**Values of net spin moments per atom across crystals that contain hafnium**

We ran r2SCAN calculations in GPAW on 10 crystals that contain hafnium and collected their net spin moments per atom in the table below. Before these calculations, all structures had been relaxed with PBEsol. The mean atomic mass column is taken from the formula, not from any of the runs.

```
crystal                mean atomic mass (u)  net moment per atom (μB)
HfCo (CsCl type)                      118.7                      0.48
HfCrSb2 (P-3m1)                       118.5                      0.77
HfV (WC type)                         114.7                      0.70
HfFe2 (cubic Laves)                    96.7                      1.18
HfCoSi (half-Heusler)                  88.5                      0.32
HfMnB (P-62m)                          81.4                      0.59
HfCoNiSi2 (I-4m2)                      70.5                      0.22
HfCrAgS4 (P2/m)                        66.7                      0.43
BaHfFe2O6 (R3)                         52.4                      0.00
HfVO4 (P-4m2)                          48.9                      0.17
```

The net spin moment per atom and the mean atomic mass mostly rise together here, with a few crystals out of step. Take HfFe2 (net spin moment per atom 1.18 μB, mean atomic mass 96.7 u) and HfCo (net spin moment per atom 0.48 μB, mean atomic mass 118.7 u). The first has the larger net spin moment per atom, but its mean atomic mass is lower, which goes against the trend.